Reading a table of electron affinity, mean nearest-neighbour distance and band gap for films that contain magnesium

We calculated the electron affinity, mean nearest-neighbour distance and band gap of 14 films that contain magnesium with r2SCAN, running the calculations in the unnamed code. The table gathers the results.

| crystal | crystal structure | film | electron affinity (eV) | mean nearest-neighbour distance (Å) | band gap (eV) |
|---|---|---|---|---|---|
| MgCd2O3(11-20) | P3m1 | 7.0 Å | 4.282 | 2.0185 | 1.461 |
| MgZnO2(010) | C2/m | 4.5 Å | 3.930 | 2.0282 | 0.611 |
| MgCdHg3S5(100) | Imm2 | 4.1 Å | 4.111 | 2.4434 | 1.846 |
| Mg2SnS3(010) | Immm | 8.2 Å | 3.231 | 2.6227 | 1.255 |
| MgO(110) | rock salt | 19.3 Å | 2.075 | 2.0678 | 2.758 |
| MgHgS2(010) | Cm | 10.3 Å | 4.200 | 2.4371 | 2.044 |
| Mg2As2O7(110) | C2/m | 5.2 Å | 3.783 | 1.7391 | 4.241 |
| Mg4VO5(001) | I4/m | 8.5 Å | 1.410 | 2.0887 | 0.444 |
| MgZn4Te5(11-20) | R3m | 8.7 Å | 3.131 | 2.6162 | 2.440 |
| MgGeP2(010) | Pna2_1 | 8.2 Å | 4.046 | 2.3279 | 1.660 |
| MgZn4S5(11-20) | R3m | 3.9 Å | 2.918 | 2.2559 | 3.563 |
| MgNiO3(0001) | R-3 | 4.5 Å | 2.829 | 1.8632 | 1.844 |
| Mg3Zn2O5(010) | Immm | 6.4 Å | 2.254 | 2.0981 | 3.018 |
| Mg5Zn2O7(100) | C2/m | 9.4 Å | 2.174 | 2.0356 | 2.612 |

If you look for a link between band gap and electron affinity here, you will not find a clear one. A close match in band gap does not mean a close match in electron affinity. With 1.846 eV and 1.844 eV, MgCdHg3S5(100) and MgNiO3(0001) are nearly equal in band gap, yet their electron affinity is 4.111 eV and 2.829 eV.